## Table of maximum zone-centre phonon frequency without LO shift, Poisson's ratio and longitudinal speed of sound for crystals that contain chlorine

For 9 crystals that contain chlorine, maximum zone-centre phonon frequency without LO shift, Poisson's ratio and longitudinal speed of sound were calculated with SevenNet-0 using SevenNet. The results are given below.

| crystal | structure | max. phonon at Γ, no LO shift (cm⁻¹) | Poisson's ratio | longitudinal speed of sound (km/s) |
|---|---|---|---|---|
| Cs2ClF | R-3m | 158 | 0.319 | 2.6 |
| Tl2Ag2AsCl | Pmn2_1 | 240 | 0.401 | 2.1 |
| Cs2Sr2BrCl5 | I4/mmm | 242 | 0.297 | 3.3 |
| Cs2Sn2BrCl5 | I4/mmm | 242 | 0.352 | 2.9 |
| CsGaCl3 | Fm-3m | 251 | 0.279 | 3.2 |
| CaMgAsCl | Pmm2 | 298 | 0.322 | 4.5 |
| Sr2TiN2Cl2 | I4/mmm | 432 | 0.229 | 4.8 |
| Ca2ZnCl2O2 | I4/mmm | 582 | 0.284 | 5.5 |
| Ba2SiN2Cl2 | C2/m | 1038 | 0.327 | 3.4 |

The data show a tendency for a higher maximum zone-centre phonon frequency without LO shift to go with a higher longitudinal speed of sound. Ba2SiN2Cl2 and Sr2TiN2Cl2 deviate from this tendency. Ba2SiN2Cl2 has the higher maximum zone-centre phonon frequency without LO shift of the two (1038 cm⁻¹ against 432 cm⁻¹), yet its longitudinal speed of sound is lower than that of Sr2TiN2Cl2 (3.4 km/s against 4.8 km/s). Splitting the table into the 4 crystals that contain caesium and the remainder gives mean maximum zone-centre phonon frequencies without LO shift of 223 cm⁻¹ and 518 cm⁻¹, respectively.